Properties of crystals that contain tin: band gaps

For 12 crystals that contain tin, the band gaps were computed with mBJ using VASP 6.6.1, and the results are given in the table. Before these calculations, all structures had been relaxed using r2SCAN. Values of the mean atomic mass come from the chemical formula alone and are not outputs of the calculations.

| crystal | structure | mean atomic mass (u) | band gap (eV) |
|---|---|---|---|
| MgSn2PbTe4 | Imma | 122.4 | 0.0 |
| CdCu2SnTe4 | I-42m | 108.6 | 0.3 |
| SnPb3S4 | Pmm2 | 108.6 | 0.9 |
| Sn8Se5S3 | C2/m | 90.0 | 0.0 |
| Sn2TeS3 | C2 | 76.9 | 2.1 |
| ZnCu2SnSe3S | P1 | 72.5 | 0.5 |
| Sn2SeS3 | R-3m | 68.8 | 1.6 |
| Ba3HfSnO7 | I4mm | 68.4 | 4.1 |
| HfSnO4 | P2_1/c | 60.2 | 4.2 |
| Ba3Ti2SnO9 | P4/mmm | 51.4 | 2.7 |
| Sr2TiSnO6 | P4/mmm | 43.8 | 3.7 |
| SnSiO4 | P2_1/c | 35.1 | 3.7 |

Although the mean atomic mass of Sn2SeS3 (68.8 u) is close to that of Ba3HfSnO7 (68.4 u), the two crystals differ markedly in band gap, with 1.6 eV and 4.1 eV. Crystals with a higher mean atomic mass generally have a smaller band gap. Against this tendency, the band gap of HfSnO4 is larger than that of SnSiO4, 4.2 eV as opposed to 3.7 eV, even though HfSnO4 has the higher mean atomic mass of the two (60.2 u as opposed to 35.1 u). The 5 crystals that contain oxygen have a mean band gap of 3.7 eV, compared with 0.8 eV for the rest.